**Volume per atom and formation energy of crystals of space group Pmmn**

For 14 crystals of space group Pmmn, the table gives volume per atom and formation energy as calculated with PET-OMAD-S in UPET.

```
crystal    volume per atom (Å³)  formation energy (eV/atom)
ScTaInAs                   20.3                     -0.3263
ZrTaSi2                    16.6                     -0.4831
Ti2CN                       9.6                     -1.4990
CuRh                       12.6                      0.0636
Al2AsP                     16.9                     -0.2992
ScAlN2                      9.8                     -1.6599
CuPt                       13.4                     -0.0911
ScGaN2                     10.3                     -1.1132
HfTiN2                     10.4                     -1.9313
Ag3Sn                      18.1                     -0.0470
ScInN2                     11.8                     -0.9351
Ag3Sb                      18.6                      0.0212
ZrHfSi2                    17.5                     -0.5904
Mg2CdWTe6                  31.7                     -0.0872
```

Crystals with a higher formation energy mostly have a larger volume per atom as well. Against this tendency, CuRh has a higher formation energy than ScTaInAs (0.0636 eV/atom against -0.3263 eV/atom) and yet a smaller volume per atom (12.6 Å³ against 20.3 Å³). The 5 crystals that contain nitrogen have a mean volume per atom of 10.4 Å³, the others one of 18.4 Å³. In the series ScAlN2 9.8 Å³, ScGaN2 10.3 Å³, ScInN2 11.8 Å³, one element moves down its group and the volume per atom rises at each step. Mg2CdWTe6 has the largest volume per atom, 31.7 Å³, and Ti2CN the smallest, 9.6 Å³.